This table holds 8 crystals that contain tantalum. Its columns give the mean nearest-neighbour distance, minimum optical phonon frequency and formation energy. All values came from MACE-MPA-0 calculations in MACE.

| crystal | mean nearest-neighbour distance (Å) | min. optical phonon at Γ (cm⁻¹) | formation energy (eV/atom) |
|---|---|---|---|
| TaNbAg2O6 (C2) | 2.0141 | -34.58 | -2.0513 |
| TaAlPb2O6 (Fm-3m) | 2.1346 | 20.44 | -2.3627 |
| TaPb2BiO6 (R-3) | 2.1681 | 14.04 | -1.8999 |
| Zr2Ta3C5 (C2/m) | 2.2451 | 101.49 | -0.7803 |
| Rb2ScTa2O8 (P4/mmm) | 2.2543 | -298.78 | -2.5027 |
| Ta3Pt (Pm-3n) | 2.6514 | 76.22 | -0.4470 |
| Ta2AgAu (Pmmm) | 2.8299 | 70.79 | 0.1559 |
| Ta3Sb2 (R-3m) | 2.8498 | 31.79 | 0.0096 |

The highest minimum optical phonon frequency belonged to Zr2Ta3C5. It came to 101.49 cm⁻¹. The lowest belonged to Rb2ScTa2O8, at -298.78 cm⁻¹. A higher formation energy generally went with a higher minimum optical phonon frequency. This was a tendency, not a strict rule. An exception appeared with Ta2AgAu. Its formation energy of 0.1559 eV/atom exceeded the -0.7803 eV/atom of Zr2Ta3C5. Its minimum optical phonon frequency of 70.79 cm⁻¹ was nonetheless lower than that of Zr2Ta3C5, which was 101.49 cm⁻¹. The 4 crystals that contain oxygen had a mean minimum optical phonon frequency of -74.72 cm⁻¹. The others averaged 70.07 cm⁻¹. We read the negative entries in the table as imaginary frequencies. Where they appeared, the structure was not stable in this form.